Single layers: minimum direct gap, ionisation energy, electron affinity and mean nearest-neighbour distance

Below are the minimum direct gap, ionisation energy, electron affinity and mean nearest-neighbour distance of 16 single layers. All values come from calculations with WC in GPAW.

| crystal | minimum direct gap (eV) | ionisation energy (eV) | electron affinity (eV) | mean nearest-neighbour distance (Å) |
|---|---|---|---|---|
| PdS2 | 1.668 | 5.584 | 4.309 | 2.173 |
| PdSe2 | 1.478 | 5.434 | 4.011 | 2.408 |
| PtSnS4 | 1.718 | 6.077 | 4.886 | 2.417 |
| Ga6TeSe3S2 | 2.297 | 5.830 | 3.634 | 2.431 |
| HfPtS4 | 1.073 | 6.004 | 5.197 | 2.434 |
| ZrPtS4 | 0.991 | 5.945 | 5.230 | 2.439 |
| Tl2O | 0.710 | 4.873 | 4.177 | 2.513 |
| HfSnS4 | 0.957 | 6.527 | 6.282 | 2.542 |
| PdTe2 | 1.308 | 5.186 | 3.880 | 2.583 |
| Sn2SeS | 0.826 | 4.250 | 3.423 | 2.619 |
| Sb2S3 | 0.945 | 5.805 | 5.182 | 2.695 |
| RbF | 4.934 | 5.611 | 0.747 | 2.745 |
| Bi2S3 | 1.368 | 6.373 | 5.382 | 2.768 |
| Cs2O | 1.358 | 1.864 | 1.008 | 2.824 |
| CsF | 4.681 | 5.154 | 0.694 | 2.869 |
| Tl2Se | 1.510 | 4.346 | 3.304 | 2.984 |

Where the electron affinity is larger, the ionisation energy is usually higher too. With an electron affinity of 4.177 eV, Tl2O exceeds RbF (0.747 eV) in this respect, yet the ionisation energy of Tl2O, 4.873 eV, is lower than that of RbF, 5.611 eV.

Also at odds with the tendency are PdS2 and Ga6TeSe3S2. With 4.309 eV against 3.634 eV, PdS2 has the larger electron affinity, while its ionisation energy is lower (5.584 eV compared with 5.830 eV for Ga6TeSe3S2). Averaged over the 9 crystals that contain sulfur, the ionisation energy comes to 5.822 eV. For the others the mean is 4.638 eV.